# Results for crystals of space group Cm that contain fluorine: mean nearest-neighbour distance, band gap, formation energy and density

With VASP, the mean nearest-neighbour distance, band gap, formation energy and density were computed at the rev-vdW-DF2 level for 7 crystals of space group Cm that contain fluorine, which are collected in the following table.

```json
[
  {"crystal": "Sn4AsClF4", "mean nearest-neighbour distance (Å)": 2.333, "band gap (eV)": 0.490, "formation energy (eV/atom)": -1.47, "density (g/cm³)": 5.2},
  {"crystal": "Ni2As3P2F3", "mean nearest-neighbour distance (Å)": 2.002, "band gap (eV)": 0.000, "formation energy (eV/atom)": -0.68, "density (g/cm³)": 3.9},
  {"crystal": "I3ClF12", "mean nearest-neighbour distance (Å)": 1.939, "band gap (eV)": 1.153, "formation energy (eV/atom)": -1.33, "density (g/cm³)": 4.0},
  {"crystal": "WMoN3F3", "mean nearest-neighbour distance (Å)": 1.860, "band gap (eV)": 0.000, "formation energy (eV/atom)": -1.12, "density (g/cm³)": 5.0},
  {"crystal": "ICl3F12", "mean nearest-neighbour distance (Å)": 1.788, "band gap (eV)": 1.407, "formation energy (eV/atom)": -0.92, "density (g/cm³)": 3.1},
  {"crystal": "CrMoN3F3", "mean nearest-neighbour distance (Å)": 1.773, "band gap (eV)": 0.000, "formation energy (eV/atom)": -1.04, "density (g/cm³)": 3.5},
  {"crystal": "MoTeN3F3", "mean nearest-neighbour distance (Å)": 1.681, "band gap (eV)": 0.753, "formation energy (eV/atom)": -0.84, "density (g/cm³)": 3.0}
]
```

Of all entries, Sn4AsClF4 has the largest mean nearest-neighbour distance, at 2.333 Å, and MoTeN3F3 the smallest, at 1.681 Å. For most crystals in the table, a higher density is accompanied by a larger mean nearest-neighbour distance. One deviation is found for WMoN3F3 and Ni2As3P2F3. The density is 5.0 g/cm³ for WMoN3F3 and 3.9 g/cm³ for Ni2As3P2F3, while the mean nearest-neighbour distance is 1.860 Å and 2.002 Å, so the mean nearest-neighbour distance of WMoN3F3 is smaller despite its higher density.